In this exercise we look at 12 crystals of three elements. Their band gap, mean nearest-neighbour distance and effective electron mass were calculated with optB88-vdW, using SIESTA 5.4.2, and are listed in the table. Only the formula is needed for the mean atomic mass, so it does not depend on the calculations.

| crystal | band gap (eV) | mean atomic mass (u) | mean nearest-neighbour distance (Å) | electron mass (mₑ) |
|---|---|---|---|---|
| TiGa2O5 (C2/c) | 2.24 | 33 | 1.929 | 1.16 |
| MnBi2S4 (R-3m) | 0.86 | 86 | 2.711 | 0.23 |
| SbTeI (P2_1/c) | 0.87 | 125 | 2.983 | 0.19 |
| AlGa2N3 (I-4m2) | 2.32 | 35 | 1.942 | 0.20 |
| K6SeS2 (I4/mmm) | 2.21 | 42 | 3.220 | 0.32 |
| RbLaO2 (R-3m) | 3.47 | 64 | 2.605 | 0.68 |
| CaClF (P4/nmm) | 5.85 | 32 | 2.557 | 0.81 |
| K2MgI4 (I4/mmm) | 2.31 | 87 | 3.026 | 0.58 |
| BiIO (P4/nmm) | 1.34 | 117 | 2.734 | 0.25 |
| NaSrSb (half-Heusler) | 1.63 | 77 | 3.290 | 0.18 |
| Na2CuCl3 (P-3m1) | 1.96 | 36 | 2.704 | 0.37 |
| Mg2RuH6 (Fm-3m) | 3.11 | 17 | 1.835 | 0.74 |

The effective electron mass ranges from 0.18 mₑ for NaSrSb to 1.16 mₑ for TiGa2O5. A larger effective electron mass mostly goes with a larger band gap in this table. Compare Na2CuCl3 with AlGa2N3. The effective electron mass of Na2CuCl3 is larger (0.37 mₑ against 0.20 mₑ), while its band gap is smaller (1.96 eV against 2.32 eV). Likewise, TiGa2O5 does not fit the pattern when set beside RbLaO2. Its effective electron mass is larger (1.16 mₑ against 0.68 mₑ), yet the band gap of TiGa2O5 is smaller than that of RbLaO2, 2.24 eV against 3.47 eV. A mean effective electron mass of 0.70 mₑ is found for the 3 crystals that contain oxygen, and one of 0.40 mₑ for the others.